**Log entry, germanium vacancies in crystals that contain germanium: maximum shift of a host atom and outward shift of the neighbours**

For this entry we calculated the maximum shift of a host atom and outward shift of the neighbours of 6 germanium vacancies in crystals that contain germanium, using LDA as implemented in the unnamed code.

```
crystal,crystal structure,defect,max. shift of a host atom (Å),mean outward shift of neighbours (Å)
Sc4Co7Ge6,Im-3m,"Ge vacancy, cell of 33 atoms",0.178,0.0
LaCo2Ge,R-3m,"Ge vacancy, cell of 31 atoms",0.184,-0.2
Pt2SiGe,Pmc2_1,"Ge vacancy, cell of 31 atoms",0.192,-0.1
TiGe2,Fddd,"Ge vacancy, cell of 35 atoms",0.211,-0.1
SiGe9,R3m,"Ge vacancy (site 5 of 9), cell of 29 atoms",0.502,-0.4
Si4GeSn3,P-43m,"Ge vacancy, cell of 31 atoms",2.303,-0.6
```

The maximum shift of a host atom ranges from 0.178 Å for the Ge vacancy in Sc4Co7Ge6 up to 2.303 Å for the Ge vacancy in Si4GeSn3. Where the outward shift of the neighbours is larger, the maximum shift of a host atom is usually smaller.

An exception to watch for is the Ge vacancy in TiGe2. Its outward shift of the neighbours of -0.1 Å is above the -0.2 Å of the Ge vacancy in LaCo2Ge, and still its maximum shift of a host atom (0.211 Å) is larger than that of the Ge vacancy in LaCo2Ge (0.184 Å). For the 3 entries that contain silicon, the mean maximum shift of a host atom comes to 0.999 Å. For all other entries it is 0.191 Å.